## Band gap, lattice parameter a and density of crystals of space group P-6 that contain oxygen

For 9 crystals of space group P-6 that contain oxygen, the table gives the band gap, lattice parameter a and density as calculated in VASP at the PBEsol level. No calculation is needed for the mean atomic mass, since the formula determines it. Expect band gaps from PBEsol to be smaller than measured band gaps in most cases.

```
crystal    band gap (eV)   a (Å)  density (g/cm³)  mean atomic mass (u)
HfTi5O6              0.0  5.0101              6.8                  42.8
HfMn5O6              0.0  5.1106              7.0                  45.8
Zr5HfO6              0.0  5.2386              8.1                  60.9
HfSn5O6              0.0  5.5456              7.6                  72.3
YScH6O6              4.0  6.1881              3.6                  16.9
LuYH6O6              3.7  6.2014              5.3                  26.1
LaYH6O6              3.7  6.3647              4.3                  23.6
YInH6O6              3.0  6.4115              4.3                  21.8
BaSrH3NO6            2.7  6.7471              3.9                  28.2
```

Of all entries, BaSrH3NO6 has the largest lattice parameter a (6.7471 Å) and HfTi5O6 the smallest lattice parameter a (5.0101 Å). The lattice parameter a and the density tend to move in opposite directions: a larger lattice parameter a usually comes with a lower density. YInH6O6 and YScH6O6 go against this tendency. YInH6O6 has the larger lattice parameter a (6.4115 Å against 6.1881 Å), yet its density is higher: 4.3 g/cm³ against 3.6 g/cm³. Averaged over the 5 crystals that contain hydrogen, the lattice parameter a is 6.3826 Å. For the rest it is 5.2262 Å.